Calculated defect formation energy and density of states near the Fermi level of copper vacancies in crystals that contain copper

This table gives the defect formation energy and density of states near the Fermi level of 15 copper vacancies in crystals that contain copper. The figures were calculated, using PBEsol within the unnamed code.

```
crystal	crystal structure	defect	defect formation energy (eV)	DOS within 0.4 eV of the Fermi level (states/eV per atom)
Ni2CuAg3Sn2	Amm2	Cu vacancy, cell of 31 atoms	0.40	0.51
YCu	CsCl type	Cu vacancy, cell of 31 atoms	0.62	0.76
ThCu2Si2	I4/mmm	Cu vacancy, cell of 24 atoms	1.09	0.31
Al6Cu5Ir	Pmmm	Cu vacancy (next to 8 Al, 5 Cu and 1 Ir), cell of 23 atoms	0.21	0.25
CuPd2Sn	Pmmm	Cu vacancy (next to 8 Pd and 4 Sn), cell of 31 atoms	0.45	0.44
Cu5AgSn2	Pmm2	Cu vacancy (site 3 of 3), cell of 31 atoms	0.22	0.28
Al2Ni3Cu3	P-4m2	Cu vacancy (next to 4 Al, 2 Cu and 6 Ni), cell of 31 atoms	1.33	0.39
YCu2	Imma	Cu vacancy, cell of 23 atoms	0.68	0.64
Cu2AuSn3	C2/m	Cu vacancy (site 1 of 3), cell of 23 atoms	0.22	0.36
ZnCu7	P2/m	Cu vacancy (site 4 of 5), cell of 31 atoms	1.13	0.31
AlCu3	P2_1/m	Cu vacancy (next to 1 Al and 11 Cu), cell of 31 atoms	1.25	0.29
SrCaCu2P2	P-3m1	Cu vacancy, cell of 23 atoms	0.70	0.17
BaCuAs	P6_3/mmc	Cu vacancy, cell of 23 atoms	0.51	0.24
SrCu2Sb2	P4/nmm	Cu vacancy (5-fold site), cell of 29 atoms	0.24	0.32
NaCu2	cubic Laves	Cu vacancy, cell of 47 atoms	0.82	0.27
```

Sorting the crystals by density of states near the Fermi level does not bring any clear order to the defect formation energy. Of the crystals listed, the Cu vacancy in YCu has the highest density of states near the Fermi level (0.76 states/eV per atom) and the Cu vacancy in SrCaCu2P2 the lowest (0.17 states/eV per atom). Defect energies are for neutral defects, with atoms exchanged with the pure elements.